The following table summarises the electron affinity, band gap and ionisation energy obtained so far for 9 films with (100) faces that contain oxygen. Every value comes from a calculation with optB88-vdW, run in SIESTA. We took the crystal structures as relaxed earlier with PBEsol.

| crystal | crystal structure | film | electron affinity (eV) | band gap (eV) | ionisation energy (eV) |
|---|---|---|---|---|---|
| HfGeO4(100) | Cmmm | 13.1 Å | 6.90 | 1.101 | 7.997 |
| GeSnO4(100) | P-42_1m | 9.2 Å | 6.60 | 1.516 | 8.119 |
| Hf2N2O(100) | C2/m | 17.8 Å | 2.93 | 1.928 | 4.860 |
| Ga2O3(100) | C2/m | 11.9 Å | 5.12 | 2.155 | 7.277 |
| BaZnSO(100) | Cmcm | 5.9 Å | 2.11 | 2.246 | 4.358 |
| LaNbSi2O8(100) | I-4m2 | 10.3 Å | 4.63 | 2.429 | 7.058 |
| ZrO2(100) | Pca2_1 | 10.5 Å | 3.84 | 3.478 | 7.314 |
| SrZrO3(100) | Pnma | 5.8 Å | 1.40 | 3.555 | 4.960 |
| Sr2ZrHfO6(100) | I4/m | 5.7 Å | 1.30 | 3.906 | 5.206 |

The table suggests that a larger band gap goes, more often than not, with a smaller electron affinity. This tendency does not hold everywhere. LaNbSi2O8(100) has a larger band gap than Hf2N2O(100) (2.429 eV against 1.928 eV), yet its electron affinity of 4.63 eV is larger than the 2.93 eV of Hf2N2O(100).